In this table you will find 17 crystals of space group Pmm2. I computed their band gaps with PBE0@PBE, running GPAW. These values rest on structures that had already been relaxed, using PBE+D3(BJ) rather than the present method. The mean atomic mass is taken from the formula, so it is not a calculated result like the rest of the table.

| crystal | mean atomic mass (u) | band gap (eV) |
|---|---|---|
| ZnSnO2 | 54.0 | 2.698 |
| WMo3S8 | 60.7 | 1.922 |
| In2BrClO2 | 62.8 | 3.884 |
| SrPbAsBr | 112.4 | 1.479 |
| NaAuICl | 95.6 | 2.515 |
| AlGaIn2N4 | 47.8 | 1.939 |
| GaB3AsN3 | 27.4 | 2.085 |
| ZnSn5O6 | 62.9 | 1.288 |
| AlB3PN3 | 16.6 | 3.075 |
| AgAuICl | 116.8 | 1.713 |
| AlGaB2N4 | 21.8 | 4.420 |
| GeC3 | 27.2 | 1.908 |
| SiC3 | 16.0 | 2.102 |
| ZnSn3O4 | 60.7 | 1.633 |
| SrPbAsI | 124.2 | 1.339 |
| W3MoTe4Se4 | 122.8 | 1.732 |
| AlB3N4 | 14.4 | 4.653 |

I find the largest band gap for AlB3N4, at 4.653 eV, and the smallest for ZnSn5O6, at 1.288 eV. On the whole, crystals with a larger band gap have a lower mean atomic mass, though the rule is not strict.

I would point to In2BrClO2 and GeC3 as a case that goes against this. Although In2BrClO2 has the larger band gap (3.884 eV, compared with 1.908 eV), its mean atomic mass (62.8 u) is higher than that of GeC3 (27.2 u). Here is another case that does not fit. Compared with ZnSn5O6, W3MoTe4Se4 has the larger band gap, 1.732 eV against 1.288 eV, and still its mean atomic mass is higher: 122.8 u as opposed to 62.9 u. The 4 crystals that contain boron have a mean band gap of 3.558 eV, the others one of 2.012 eV. Calculations of this kind leave open whether each of these crystals can be made. A few exist only on paper.